This entry gives elastic constant C13, lattice parameter c and band gap for 8 crystals of space group R3. The values come from PBEsol calculations in the unnamed plane-wave code.

\begin{tabular}{lrrr}
\hline
crystal & C13 (GPa) & c (Å) & band gap (eV) \\
\hline
Cd2BiSbO6 & 77.06 & 14.47 & 1.661 \\
CdBiO3 & 76.02 & 14.74 & 0.844 \\
CdSbO3 & 75.75 & 14.57 & 1.257 \\
GaIn6P7 & 38.55 & 10.07 & 0.699 \\
GaIn6As7 & 32.73 & 10.44 & 0.000 \\
In6BSb7 & 27.70 & 10.95 & 0.000 \\
AlIn6Sb7 & 25.65 & 11.19 & 0.000 \\
GaIn6Sb7 & 25.22 & 11.19 & 0.000 \\
\hline
\end{tabular}

The elastic constant C13 of Cd2BiSbO6 is 77.06 GPa, the highest here. The elastic constant C13 of GaIn6Sb7 is 25.22 GPa, the lowest here. The band gap follows the elastic constant C13 in most cases. A higher elastic constant C13 tends to mean a larger band gap. An example that breaks the trend is CdBiO3, whose elastic constant C13 of 76.02 GPa is higher than the 75.75 GPa of CdSbO3, but whose band gap of 0.844 eV is smaller than the 1.257 eV of CdSbO3. For GaIn6P7 38.55 GPa, GaIn6As7 32.73 GPa, GaIn6Sb7 25.22 GPa, only one element differs, going down its group. Each step lowers the elastic constant C13. Band gaps from PBEsol are usually smaller than measured ones.